## The density of states near the Fermi level and work function of films that contain copper from calculation

Here we turn to 9 films that contain copper. Their density of states near the Fermi level and work function, as listed in the table, come from calculations with LDA performed in CP2K. Before these calculations, all structures were relaxed with PBEsol.

| crystal | crystal structure | film | DOS within 0.2 eV of the Fermi level (states/eV per atom) | work function (eV) |
|---|---|---|---|---|
| Al6Cu(100) | C2/m | 11.2 Å | 0.39 | 4.2 |
| Cu2AgSn(001) | Cmcm | 4.4 Å | 0.51 | 4.8 |
| NiCu(11-20) | R-3m | 3.7 Å | 1.64 | 4.9 |
| In4Cu(110) | Ccce | 11.0 Å | 0.38 | 4.3 |
| AlCu(11-20) | WC type | 11.0 Å | 0.28 | 4.2 |
| NiCuSe2S2(110) | P2/m | 8.7 Å | 0.59 | 5.0 |
| CuSn(10-10) | NiAs type | 10.7 Å | 0.48 | 4.6 |
| Al3NiCu(11-20) | P3m1 | 8.1 Å | 0.33 | 4.8 |
| MnAl2Cu(110) | P4/mmm | 5.9 Å | 0.53 | 4.7 |

The highest density of states near the Fermi level in the table, 1.64 states/eV per atom, belongs to NiCu(11-20), whereas AlCu(11-20) has the lowest, 0.28 states/eV per atom. The table shows a general tendency for the work function to rise with the density of states near the Fermi level, even if individual crystals depart from it. The tendency is not without exceptions. Thus CuSn(10-10) has a higher density of states near the Fermi level than Al3NiCu(11-20) (0.48 states/eV per atom against 0.33 states/eV per atom), yet its work function is smaller: 4.6 eV compared with 4.8 eV.